## Ionisation energy and mean nearest-neighbour distance for films that contain silicon

12 films that contain silicon are listed below with their ionisation energy and mean nearest-neighbour distance. All values were calculated with PBE in VASP.

```
crystal,crystal structure,film,ionisation energy (eV),mean nearest-neighbour distance (Å)
SrCaSi(100),Pnma,8.1 Å,2.2,3.117
CdSiAs2(110),I-42d,8.5 Å,5.1,2.430
ZnAg2SiSe4(100),I-4,9.0 Å,5.6,2.369
SiSe2(110),I-42d,6.0 Å,6.1,2.206
Si3GeSnC3(11-20),P3m1,8.5 Å,4.4,1.957
BaSiN2(001),Cmce,7.7 Å,3.0,1.956
ZnSiN2(11-20),P3m1,7.7 Å,5.2,1.775
LaNbSi2O8(100),I-4m2,3.5 Å,6.7,1.732
MgSiO3(100),C2/m,12.6 Å,7.7,1.719
Si3N4(0001),P6_3/m,5.9 Å,6.1,1.669
SiO2(0001),–,"9 Å, O at the surface",8.4,1.599
Si2CN4(100),Aea2,5.5 Å,6.4,1.468
```

Where the ionisation energy is higher, the mean nearest-neighbour distance is usually smaller. Compare ZnAg2SiSe4(100) and BaSiN2(001): ionisation energy 5.6 eV against 3.0 eV, mean nearest-neighbour distance 2.369 Å against 1.956 Å. Despite the higher ionisation energy, ZnAg2SiSe4(100) has the larger mean nearest-neighbour distance. SrCaSi(100) has the largest mean nearest-neighbour distance in the table (3.117 Å), and Si2CN4(100) has the smallest mean nearest-neighbour distance (1.468 Å).